Table of longitudinal speed of sound, Debye temperature and estimated Vickers hardness for crystals that contain indium

For 12 crystals that contain indium, the longitudinal speed of sound, Debye temperature and estimated Vickers hardness were calculated with PET-OMAD-S+D3(BJ) in UPET 0.3.1 and are given below.

```
crystal       structure  longitudinal speed of sound (km/s)  elastic Debye temperature (K)  estimated Vickers hardness (GPa)
Ga5In3N8           P3m1                               6.256                          471.6                             10.87
Ga4In4AsP7           Pm                               5.040                          321.4                              5.36
Al3GaInAs5           Pm                               4.948                          312.2                              4.97
Al5In2As6P           Cm                               5.132                          320.7                              4.94
GaInAs2           P-4m2                               4.244                          258.4                              4.35
In5As2P3           Imm2                               4.421                          262.9                              4.33
AlGaIn3As5           Cm                               4.312                          258.1                              4.20
Ga2In2SbAsP2         Cm                               4.324                          259.9                              4.12
GaInSb2           P-4m2                               3.727                          212.3                              3.50
GaInSb2           F-43m                               3.708                          212.0                              3.50
AlIn2Sb3           P3m1                               3.767                          212.6                              3.37
In3SbAsP           Imm2                               3.915                          216.6                              3.31
```

Across the table, longitudinal speed of sound and Debye temperature largely rise together. Compare Al5In2As6P and Ga4In4AsP7: longitudinal speed of sound 5.132 km/s and 5.040 km/s, Debye temperature 320.7 K and 321.4 K. Despite the higher longitudinal speed of sound, Al5In2As6P has the lower Debye temperature.